Using PET-OMAD-S in UPET 0.3.1, we computed the minimum optical phonon frequency and density of 15 crystals that contain phosphorus. The table summarizes what came out.

```
crystal       structure  min. optical phonon at Γ (cm⁻¹)  density (g/cm³)
HfPdSiP          P4/nmm                            −58.6             9.21
In6BAs2P5          I4mm                           −375.5             5.83
CdSnSbP             R3m                             33.5             5.36
Ga2SbAs2P            Cm                             41.1             5.17
KCd4P3             R-3m                             36.7             5.08
Ga2In3AsP4          R3m                             36.0             4.76
BaPbPI             Pmm2                            −38.5             4.51
AlSb3P4           P-4m2                            −66.1             4.24
Sc4Cu2AsPSe4       C222                             23.6             4.13
AlSb2P3           I-4m2                            −36.9             4.06
CdSiP2            I-42d                             62.7             4.02
Sr2Zr2P3Cl3        Amm2                            −50.6             3.89
Li6BiP            P-6m2                             77.0             3.36
InB2PN2            Imm2                             40.8             3.30
Al4PS3N           P-6m2                           −234.4             2.75
```

There is no clear connection here between minimum optical phonon frequency and density. The minimum optical phonon frequency spans a range from −375.5 cm⁻¹ for In6BAs2P5 up to 77.0 cm⁻¹ for Li6BiP. Negative entries in the frequency table are the usual shorthand for imaginary phonon frequencies. Any structure that shows one is not stable in this form.